## Work function and density of states near the Fermi level of films with (100) faces

For 10 films with (100) faces, we calculated the work function and density of states near the Fermi level with optB88-vdW, using SIESTA. The results are collected in the table below. Before these calculations, the structures had been relaxed with PBEsol.

| crystal | crystal structure | film | work function (eV) | DOS within 0.2 eV of the Fermi level (states/eV per atom) |
|---|---|---|---|---|
| Ni3Ru(100) | Pmmn | 8.2 Å | 5.18 | 1.74 |
| VIr3(100) | I4/mmm | 5.7 Å | 4.69 | 1.34 |
| LaYSi(100) | I4/mmm | 8.9 Å | 1.99 | 1.29 |
| Ti2Ni2SiGe(100) | Pmn2_1 | 5.5 Å | 4.41 | 1.24 |
| CoPd(100) | Pmmn | 5.3 Å | 4.57 | 1.03 |
| Zr2Ga(100) | I4/mcm | 9.9 Å | 2.81 | 0.99 |
| BaSi(100) | Cmcm | 7.4 Å | 2.12 | 0.75 |
| NbRuO4(100) | Cmmm | 13.0 Å | 5.12 | 0.70 |
| Ta3Ga2(100) | P4/mbm | 10.2 Å | 4.21 | 0.67 |
| TiCrO4(100) | Cmmm | 12.7 Å | 6.44 | 0.36 |

Of all entries, Ni3Ru(100) has the highest density of states near the Fermi level (1.74 states/eV per atom), while TiCrO4(100) has the lowest (0.36 states/eV per atom). Sorting by the density of states near the Fermi level does not put the work function in any recognisable order here.